# Calculated density, mean nearest-neighbour distance and formation energy of crystals of space group P-6m2

For 9 crystals of space group P-6m2, the density, mean nearest-neighbour distance and formation energy were calculated in the unnamed plane-wave code at the PBE level and are listed below. Mean atomic mass in the table comes from the chemical formula, not from the calculations.

```
crystal      density (g/cm³)  mean nearest-neighbour distance (Å)  formation energy (eV/atom)  mean atomic mass (u)
Sc2ZnPbO6               5.87                                2.068                      -2.077                  45.8
Sc2Co2N3Cl3             3.88                                2.162                      -0.568                  35.6
ScAlSi                  3.10                                2.585                      -0.456                  33.3
Cu2SeS                  6.14                                2.517                      -0.034                  59.5
K3Ag3Bi2                5.38                                3.119                      -0.009                 107.4
In2Ni3Cu                9.00                                2.549                       0.011                  78.2
Cu5Pt3                 13.15                                2.454                       0.064                 112.9
Ag6BiSb                 9.04                                2.830                       0.137                 122.2
Ge2SnC                  5.70                                2.184                       0.484                  69.0
```

Where formation energy is higher, mean atomic mass is usually higher too. One exception: ScAlSi has the higher formation energy (-0.456 eV/atom against -2.077 eV/atom for Sc2ZnPbO6), yet its mean atomic mass (33.3 u) is lower than that of Sc2ZnPbO6 (45.8 u). The same break in the pattern appears for Ge2SnC and K3Ag3Bi2. Ge2SnC's formation energy is higher, at 0.484 eV/atom against -0.009 eV/atom, whereas Ge2SnC's mean atomic mass is lower, at 69.0 u against 107.4 u. Averaged over the 3 crystals that contain scandium, the formation energy is -1.034 eV/atom, against 0.109 eV/atom for the rest. The highest formation energy in the table belongs to Ge2SnC (0.484 eV/atom), the lowest to Sc2ZnPbO6 (-2.077 eV/atom).